### Crystals that contain germanium, Young's modulus, Poisson's ratio, volume per atom and minimum optical phonon frequency

The table below holds the Young's modulus, Poisson's ratio, volume per atom and minimum optical phonon frequency for 9 crystals that contain germanium. All values are computed with LDA in SIESTA.

| crystal | structure | Young's modulus (GPa) | Poisson's ratio | volume per atom (Å³) | min. optical phonon at Γ (cm⁻¹) |
|---|---|---|---|---|---|
| CaAg2GeO4 | I-42m | 30 | 0.454 | 14.62 | 29.48 |
| GeSnO4 | Cmmm | 199 | 0.344 | 10.78 | 57.97 |
| GeSb2O6 | P-31m | 129 | 0.311 | 12.97 | 95.13 |
| LiAgGeN2 | P-4m2 | 146 | 0.297 | 11.70 | 41.66 |
| HfGeO4 | Cmmm | 294 | 0.294 | 10.81 | 106.42 |
| GeSeS | P2_1/m | 65 | 0.276 | 20.07 | 85.36 |
| Ge3C | P-4m2 | 167 | 0.226 | 16.77 | 96.55 |
| Ge2SeS | P4/mmm | 127 | 0.204 | 20.55 | −101.79 |
| LiAlGe | half-Heusler | 131 | 0.161 | 17.27 | 306.48 |

The Poisson's ratio and the volume per atom tend to run against each other: where the Poisson's ratio is higher, the volume per atom is mostly smaller. This does not hold for CaAg2GeO4 and HfGeO4: CaAg2GeO4 has the higher Poisson's ratio of the two, 0.454 against 0.294, and still the larger volume per atom, 14.62 Å³ against 10.81 Å³. Of the crystals in the table, 4 contain oxygen. Their mean Poisson's ratio is 0.351, while the others average 0.233. The Poisson's ratio is highest for CaAg2GeO4, at 0.454, and lowest for LiAlGe, at 0.161. I write imaginary frequencies with a minus sign. A structure with such a frequency is not stable in the form shown here.